## Density and mean nearest-neighbour distance of crystals that contain lead

The values in the following table, the density and mean nearest-neighbour distance of 16 crystals that contain lead, were obtained from PET-OMat-S calculations in UPET. The column with the mean atomic mass comes from the formula of each crystal, not from the calculations.

| crystal | mean atomic mass (u) | density (g/cm³) | mean nearest-neighbour distance (Å) |
|---|---|---|---|
| PbBi (rock salt) | 208.1 | 10.012 | 3.26 |
| HgPbTe2 (R3m) | 165.7 | 6.462 | 2.96 |
| GePb3Te4 (P4/mmm) | 150.6 | 7.433 | 3.15 |
| Ge2SnPb (Pmn2_1) | 117.8 | 6.167 | 2.72 |
| Rb2SnPbBr6 (P4/mmm) | 97.6 | 3.883 | 3.19 |
| MgPbSe2 (P4/mmm) | 97.4 | 6.181 | 2.96 |
| Zn2Pb2SeS3 (P3m1) | 90.0 | 5.363 | 2.56 |
| HfPbO3 (I4/m) | 86.7 | 8.118 | 2.03 |
| Sn4PbS5 (I4/mmm) | 84.2 | 5.499 | 2.89 |
| YTaPb2O6 (P4/mmm) | 78.0 | 8.637 | 2.20 |
| Ba2WPbO6 (I4/m) | 76.2 | 7.532 | 2.18 |
| ScPb2PO6 (P4/mmm) | 58.6 | 7.853 | 2.04 |
| TiCu2PbO4 (I-4m2) | 55.8 | 6.997 | 2.10 |
| Si16Ge2SnPb (Pm) | 46.0 | 3.437 | 2.39 |
| Si9Pb (I-4) | 46.0 | 3.479 | 2.40 |
| CaTi2PbO6 (P4/mmm) | 43.9 | 6.008 | 2.11 |

- The largest mean nearest-neighbour distance belongs to PbBi (3.26 Å) and the smallest to HfPbO3 (2.03 Å).
- Crystals with a higher mean atomic mass tend to have a larger mean nearest-neighbour distance as well.
- Not every pair fits, however. Compared with Si9Pb, HfPbO3 has the higher mean atomic mass, 86.7 u against 46.0 u, and still its mean nearest-neighbour distance of 2.03 Å is smaller than the 2.40 Å of Si9Pb.